## Band gap and ionisation energy of films that contain magnesium

Calculations with PBE in GPAW 26.7.0 with local orbitals give the band gap and ionisation energy of the 13 films that contain magnesium listed here.

```
crystal,crystal structure,film,band gap (eV),ionisation energy (eV)
MgZnF4(100),Cmmm,16.8 Å,4.110,8.9
Mg2SeS(11-20),P3m1,8.3 Å,3.038,6.5
MgCdSeS(11-20),P3m1,4.2 Å,2.859,6.3
MgTe(110),zinc blende,4.6 Å,3.062,6.0
MgZnO2(10-10),R-3m,3.5 Å,1.417,5.6
MgSnAs2(110),I-42d,4.3 Å,1.273,5.4
Mg2AsI(11-20),R3m,4.4 Å,2.065,5.3
Mg2PBr(11-20),R3m,8.5 Å,1.171,5.3
MgPbTeSe(11-20),R3m,4.3 Å,1.874,5.2
MgSnPb4S6(110),P2/m,10.8 Å,0.684,4.6
CaMg2Bi2(11-20),P-3m1,7.2 Å,0.403,4.2
Mg4SiGe(11-20),R-3m,9.0 Å,0.370,3.8
Mg2Pb(110),antifluorite,4.9 Å,0.227,3.6
```

The largest band gap in the table belongs to MgZnF4(100) (4.110 eV), the smallest to Mg2Pb(110) (0.227 eV). On the whole, the ionisation energy and the band gap rise together: where the ionisation energy is higher, the band gap is mostly larger too. MgZnO2(10-10) and Mg2AsI(11-20) go against this tendency. The ionisation energy of MgZnO2(10-10) is higher (5.6 eV against 5.3 eV), while its band gap is smaller: 1.417 eV against 2.065 eV. The same holds for MgSnAs2(110) and MgPbTeSe(11-20): although MgSnAs2(110) has a higher ionisation energy, 5.4 eV compared with 5.2 eV, its band gap (1.273 eV) is smaller than that of MgPbTeSe(11-20) (1.874 eV). The 3 crystals that contain selenium have a mean band gap of 2.590 eV, compared with 1.478 eV for the others.